This memo covers 18 tungsten-doped crystals. Their distance to the site's neighbours and change in volume per atom were calculated with the unnamed code using PBEsol, and the results are tabulated below.

```json
[
  {"crystal": "Re", "crystal structure": "hcp", "defect": "W-doped, cell of 36 atoms", "mean distance to neighbours (Å)": 2.7625, "change in volume (%)": 0.267},
  {"crystal": "NbSi2", "crystal structure": "P6_422", "defect": "W-doped, cell of 27 atoms", "mean distance to neighbours (Å)": 2.6708, "change in volume (%)": -0.905},
  {"crystal": "TiB", "crystal structure": "Pnma", "defect": "W-doped, cell of 32 atoms", "mean distance to neighbours (Å)": 2.3540, "change in volume (%)": -0.490},
  {"crystal": "ZrN", "crystal structure": "rock salt", "defect": "W-doped, cell of 32 atoms", "mean distance to neighbours (Å)": 2.2509, "change in volume (%)": -1.185},
  {"crystal": "TaMo", "crystal structure": "Cmmm", "defect": "W-doped, cell of 32 atoms", "mean distance to neighbours (Å)": 2.7469, "change in volume (%)": -0.337},
  {"crystal": "Na2MoO4", "crystal structure": "spinel", "defect": "W-doped, cell of 28 atoms", "mean distance to neighbours (Å)": 1.7873, "change in volume (%)": 0.195},
  {"crystal": "Nb4O5", "crystal structure": "P4_2/nmc", "defect": "W-doped, cell of 36 atoms", "mean distance to neighbours (Å)": 2.0999, "change in volume (%)": -0.428},
  {"crystal": "VB2", "crystal structure": "P6/mmm", "defect": "W-doped, cell of 24 atoms", "mean distance to neighbours (Å)": 2.3210, "change in volume (%)": 1.825},
  {"crystal": "TaNb2Co3", "crystal structure": "P4/mmm", "defect": "W-doped, cell of 24 atoms", "mean distance to neighbours (Å)": 2.5992, "change in volume (%)": -0.642},
  {"crystal": "SiC", "crystal structure": "zinc blende", "defect": "W-doped, cell of 54 atoms", "mean distance to neighbours (Å)": 1.9968, "change in volume (%)": 1.117},
  {"crystal": "GaCuSe2", "crystal structure": "I-42d", "defect": "W-doped, cell of 32 atoms", "mean distance to neighbours (Å)": 2.4147, "change in volume (%)": 0.435},
  {"crystal": "TaV2", "crystal structure": "cubic Laves", "defect": "W-doped, cell of 24 atoms", "mean distance to neighbours (Å)": 2.9359, "change in volume (%)": -0.687},
  {"crystal": "InCuSe2", "crystal structure": "I-42d", "defect": "W-doped, cell of 40 atoms", "mean distance to neighbours (Å)": 2.4144, "change in volume (%)": -0.822},
  {"crystal": "Ru7Mo", "crystal structure": "Cmm2", "defect": "W-doped, cell of 32 atoms", "mean distance to neighbours (Å)": 2.6832, "change in volume (%)": 0.113},
  {"crystal": "VRh", "crystal structure": "P4/mmm", "defect": "W-doped, cell of 32 atoms", "mean distance to neighbours (Å)": 2.6757, "change in volume (%)": 0.659},
  {"crystal": "Ti4O5", "crystal structure": "I4/m", "defect": "W-doped, cell of 36 atoms", "mean distance to neighbours (Å)": 2.1087, "change in volume (%)": 0.309},
  {"crystal": "V5Mo", "crystal structure": "P-3m1", "defect": "W-doped, cell of 36 atoms", "mean distance to neighbours (Å)": 2.6036, "change in volume (%)": 0.638},
  {"crystal": "TiTaSi4", "crystal structure": "Amm2", "defect": "W-doped, cell of 30 atoms", "mean distance to neighbours (Å)": 2.6444, "change in volume (%)": 0.293}
]
```

In this table there is no clear relationship between distance to the site's neighbours and change in volume per atom.